For 7 crystals that contain oxygen, volume per atom and band gap were calculated with PBE in CP2K 2026.2 and are given in the table. Unlike the other columns, the mean atomic mass followed directly from the formula.

| crystal | volume per atom (Å³) | mean atomic mass (u) | band gap (eV) |
|---|---|---|---|
| LuInO3 (R32) | 13.8 | 67.6 | 2.16 |
| ZrHf2WO8 (P-4m2) | 10.9 | 63.3 | 0.00 |
| Hf3NbO8 (P-4m2) | 11.1 | 63.0 | 0.00 |
| SrHfO3 (cubic perovskite) | 14.1 | 62.8 | 3.79 |
| Ba2MgWO6 (Fm-3m) | 13.9 | 57.9 | 2.96 |
| SnO2 (I-4) | 24.3 | 50.2 | 2.24 |
| KScCuO3 (Imm2) | 12.9 | 32.6 | 0.00 |

In most pairs of crystals, the one with the larger volume per atom also had the larger band gap. The comparison of SnO2 with SrHfO3 ran the other way. With 24.3 Å³ against 14.1 Å³, SnO2 had the larger volume per atom, yet its band gap of 2.24 eV was smaller than the 3.79 eV of SrHfO3.

Measured band gaps are usually larger than those calculated with PBE.